A look at density and volume per atom in crystals that contain cobalt

For 7 crystals that contain cobalt, we calculated the density and volume per atom. The calculations used MEAM and were carried out in LAMMPS. The calculations did not produce the mean atomic mass. It follows from the formula of each crystal.

| crystal | structure | density (g/cm³) | volume per atom (Å³) | mean atomic mass (u) |
|---|---|---|---|---|
| Mn2FeCo | P4mm | 7.9 | 11.81 | 56 |
| Co7Ni2 | P-31m | 8.9 | 11.03 | 59 |
| FeCoNi6 | P4/mmm | 8.7 | 11.11 | 58 |
| Co2Cu | C2/m | 8.7 | 11.48 | 60 |
| Al4Co3Ni | R3 | 5.8 | 12.25 | 43 |
| CoNi4 | I4/m | 8.9 | 10.98 | 59 |
| Al3Co | P-6m2 | 3.9 | 14.84 | 35 |

As a rule, the volume per atom is smaller where the density is higher. Density is mass per volume, counted atom by atom. The mean atomic mass in u, divided by the volume per atom in Å³, gives it. A factor of 1.6605 turns that into g/cm³.

Of all the crystals here, Al3Co has the largest volume per atom, at 14.84 Å³. CoNi4 has the smallest, at 10.98 Å³. Crystals that contain nickel number 4 here. They have a mean volume per atom of 11.34 Å³, while the others have one of 12.71 Å³.